**Volume per atom and density of crystals of space group P4mm that contain oxygen: calculated values**

This table holds calculated volume per atom and density for 14 crystals of space group P4mm that contain oxygen. The calculations used PBE and were run in VASP 6.6.1. The mean atomic mass column is derived from the formulas, not from the calculations.

| crystal | volume per atom (Å³) | mean atomic mass (u) | density (g/cm³) |
|---|---|---|---|
| Hf3TiO3 | 13.3 | 90.19 | 11.2 |
| ScSi2O3 | 13.5 | 24.85 | 3.1 |
| NaAl2O3 | 15.6 | 20.83 | 2.2 |
| MgCdO | 16.2 | 50.90 | 5.2 |
| LuGe3O | 17.8 | 81.77 | 7.6 |
| Ge2BiO2 | 18.8 | 77.25 | 6.8 |
| SnO2 | 20.2 | 50.24 | 4.1 |
| Be3Te2O | 20.5 | 49.71 | 4.0 |
| MgZn4O | 20.8 | 50.30 | 4.0 |
| Cd3SnO | 20.9 | 94.39 | 7.5 |
| MgHf2O | 22.0 | 99.32 | 7.5 |
| LuY3O2 | 22.3 | 78.95 | 5.9 |
| K3TaO3 | 24.7 | 49.46 | 3.3 |
| Ca2Al2O | 25.8 | 30.02 | 1.9 |

Of the crystals in the table, Ca2Al2O has the largest volume per atom, at 25.8 Å³, and Hf3TiO3 has the smallest volume per atom, at 13.3 Å³. I see no clear connection between the density and the volume per atom of these crystals. I compute the density as mean atomic mass over volume per atom. For masses in u and volumes in Å³, the factor 1.6605 converts the result to g/cm³. As a rule, PBE overestimates volumes slightly, and the densities come out slightly too low.